**Calculated values of mean nearest-neighbour distance, longitudinal speed of sound and Young's modulus across crystals of space group Fmm2 that contain arsenic**

For 11 crystals of space group Fmm2 that contain arsenic, the mean nearest-neighbour distance, longitudinal speed of sound and Young's modulus were calculated with PET-OMat-S using UPET 0.3.1, and the results are collected in the table below.

```
crystal,mean nearest-neighbour distance (Å),longitudinal speed of sound (km/s),Young's modulus (GPa)
Al6Ag2As3PTe4,2.549,4.29,56
Al6Ag2AsP3Te4,2.524,4.56,61
Mg6SbAs2P,2.655,5.11,65
In2CdSnAs2P2,2.599,4.19,70
Al2In2SbAs3,2.571,4.40,73
Al3GaSb2As2,2.557,4.85,82
GaIn3As2N2,2.231,4.51,87
Ga3InAs2N2,2.174,4.98,107
Al2Ga2AsP3,2.394,6.24,114
In8AsN7,2.214,5.06,122
Al3BAs2P2,2.193,7.06,136
```

Crystals with a larger mean nearest-neighbour distance generally have a lower Young's modulus, although the trend is not without exceptions. The tendency does not hold for In2CdSnAs2P2 and Al6Ag2As3PTe4. The mean nearest-neighbour distance is 2.599 Å for In2CdSnAs2P2 and 2.549 Å for Al6Ag2As3PTe4, while the Young's modulus is 70 GPa and 56 GPa respectively, so the Young's modulus of In2CdSnAs2P2 is higher.